**Notes on transverse speeds of sound in crystals of three elements**

Calculated transverse speeds of sound for 14 crystals of three elements (r2SCAN+D3(BJ), VASP). Mean atomic mass comes straight from the formula, not from the calculations.

```
crystal   structure  mean atomic mass (u)  transverse speed of sound (km/s)
CdHgS2        P-4m2                    94                             1.565
PdTeSe         P3m1                   104                             1.595
Cd2TeS        P-4m2                    96                             1.643
Cd2SeS        P-4m2                    84                             1.729
Ga2SeS           Cm                    63                             1.947
Mg4Te3Se       Pmm2                    70                             1.973
CdSnAs2        R-3m                    95                             2.126
K2GeF6        P-3m1                    29                             2.378
GaInAs2        P3m1                    84                             2.522
MgGeAs2       I-42d                    62                             2.646
Sr4SeS3       Pm-3m                    66                             2.997
AlIn3N4       P-43m                    53                             3.270
B2SbAs        P-4m2                    55                             4.368
Si2GeC        I-42d                    35                             5.245
```

Range of transverse speed of sound: from 1.565 km/s for CdHgS2 up to 5.245 km/s for Si2GeC. The mean atomic mass broadly runs against the transverse speed of sound: a higher transverse speed of sound usually comes with a lower mean atomic mass. Against the trend, GaInAs2 has a mean atomic mass of 84 u, higher than the 63 u of Ga2SeS, even though its transverse speed of sound of 2.522 km/s is higher than the 1.947 km/s of Ga2SeS. Sr4SeS3 and K2GeF6 also go against the trend. Sr4SeS3 has the higher transverse speed of sound (2.997 km/s against 2.378 km/s), yet its mean atomic mass is higher (66 u against 29 u).